### Density of states near the Fermi level, mean nearest-neighbour distance and density of crystals of space group Pm

Using SIESTA 5.4.2 at the WC level, the density of states near the Fermi level, mean nearest-neighbour distance and density were computed for 8 crystals of space group Pm, and the table below reports them. No calculation is needed for the mean atomic mass, since it follows from the formula alone.

```
crystal      DOS within 0.2 eV of the Fermi level (states/eV per atom)  mean atomic mass (u)  mean nearest-neighbour distance (Å)  density (g/cm³)
NiCu4AgSn2                                                         0.4                    82                                2.593              9.4
Ni2Pt2Si3Ge                                                        0.3                    83                                2.336              9.9
TiCoNi2Si4                                                         0.6                    42                                2.346              5.5
VCrB7C                                                             0.1                    19                                1.798              4.3
CoPt3B4                                                            0.2                    86                                2.014             13.5
Ni3Ag3Sn2                                                          0.5                    92                                2.599              9.8
Ga3InAs2N2                                                         0.1                    63                                2.146              5.9
Ni2Pd2Si3Ge                                                        0.3                    61                                2.360              7.4
```

Among all entries, Ni3Ag3Sn2 shows the largest mean nearest-neighbour distance and VCrB7C the smallest mean nearest-neighbour distance, with values of 2.599 Å and 1.798 Å respectively. The two properties tend to move together: where the mean nearest-neighbour distance is larger, the density of states near the Fermi level is usually higher too. One exception is NiCu4AgSn2 compared with TiCoNi2Si4. Although the mean nearest-neighbour distance of NiCu4AgSn2 is larger, at 2.593 Å against 2.346 Å, its density of states near the Fermi level of 0.4 states/eV per atom is lower than the 0.6 states/eV per atom of TiCoNi2Si4. It should be kept in mind that these results do not show whether the crystals can all be made, as some are purely theoretical.